The lattice parameter a, maximum zone-centre phonon frequency without LO shift and formation energy of 8 crystals of space group I-4m2 that contain selenium fill the table below. None of these numbers is measured. UPET computes them all with PET-OMAD-S+D3(BJ).

| crystal | a (Å) | max. phonon at Γ, no LO shift (cm⁻¹) | formation energy (eV/atom) |
|---|---|---|---|
| Hg5Te3Se2 | 4.45 | 161.5 | -0.0697 |
| RbMg2AsSe | 4.61 | 328.5 | -0.6747 |
| SnBiSbSe4 | 5.74 | 160.4 | -0.2563 |
| MgZn2SeS2 | 3.88 | 376.1 | -0.9800 |
| Zn2BeSeS2 | 3.68 | 559.0 | -0.8413 |
| Zn5Te3Se2 | 4.13 | 227.8 | -0.4103 |
| Mg5Te3Se2 | 4.37 | 303.8 | -0.9103 |
| Cd5Te3Se2 | 4.42 | 187.3 | -0.3440 |

Sort the crystals by maximum zone-centre phonon frequency without LO shift, and their lattice parameters a mostly run the other way. Compare RbMg2AsSe with Zn5Te3Se2. The maximum zone-centre phonon frequency without LO shift is higher for RbMg2AsSe, 328.5 cm⁻¹ against 227.8 cm⁻¹, and still the lattice parameter a of RbMg2AsSe is larger: 4.61 Å against 4.13 Å. With a maximum zone-centre phonon frequency without LO shift of 161.5 cm⁻¹ against 160.4 cm⁻¹, Hg5Te3Se2 and SnBiSbSe4 look alike, yet their lattice parameters a differ clearly: 4.45 Å for Hg5Te3Se2, 5.74 Å for SnBiSbSe4. Swapping one element for its heavier neighbour in the same group raises the lattice parameter a each time: Zn5Te3Se2 4.13 Å, Cd5Te3Se2 4.42 Å, Hg5Te3Se2 4.45 Å. The largest lattice parameter a belongs to SnBiSbSe4 (5.74 Å) and the smallest to Zn2BeSeS2 (3.68 Å).